## Computed distance to the site's neighbours, change in volume per atom, substitution energy and density of states near the Fermi level across gallium-doped crystals

Listed here are 7 gallium-doped crystals with their distance to the site's neighbours, change in volume per atom, substitution energy and density of states near the Fermi level, each obtained from a rev-vdW-DF2 calculation in CP2K 2026.2.

| crystal | crystal structure | defect | mean distance to neighbours (Å) | change in volume (%) | substitution energy (eV) | DOS within 0.4 eV of the Fermi level (states/eV per atom) |
|---|---|---|---|---|---|---|
| HfSnTe2S2 | P3m1 | Ga-doped, −0.5% biaxial strain in the (0001) plane, cell of 24 atoms | 2.6923 | -0.25 | -0.7 | 0.31 |
| PtSeS | P-3m1 | Ga-doped, cell of 24 atoms | 2.5506 | -1.58 | -0.3 | 0.22 |
| SiGe2Sn | R3m | Ga-doped, cell of 28 atoms | 2.4683 | -2.01 | -0.3 | 0.13 |
| La4Pb3 | I-43d | Ga-doped, cell of 28 atoms | 3.3630 | -1.17 | 0.6 | 0.79 |
| Si3C | P-4m2 | Ga-doped, +1.2% biaxial strain in the (001) plane, cell of 32 atoms | 2.3330 | 0.96 | 0.7 | 0.16 |
| TaWTe4 | P-6m2 | Ga-doped, cell of 24 atoms | 2.8629 | 1.34 | 1.4 | 0.67 |
| TiTe2 | CdI2 type | Ga-doped, cell of 27 atoms | 2.8591 | 1.14 | 2.3 | 0.54 |

With some exceptions, the crystals whose change in volume per atom is larger also show a higher substitution energy. For Ga-doped HfSnTe2S2 and Ga-doped PtSeS, things go the other way: Ga-doped HfSnTe2S2 leads in change in volume per atom with -0.25 % against -1.58 %, but its substitution energy is lower, at -0.7 eV compared with -0.3 eV. For substitution energy, the range runs from -0.7 eV for Ga-doped HfSnTe2S2 up to 2.3 eV for Ga-doped TiTe2.

Here the defects carry no charge, and the energies assume exchange of atoms with the pure elements.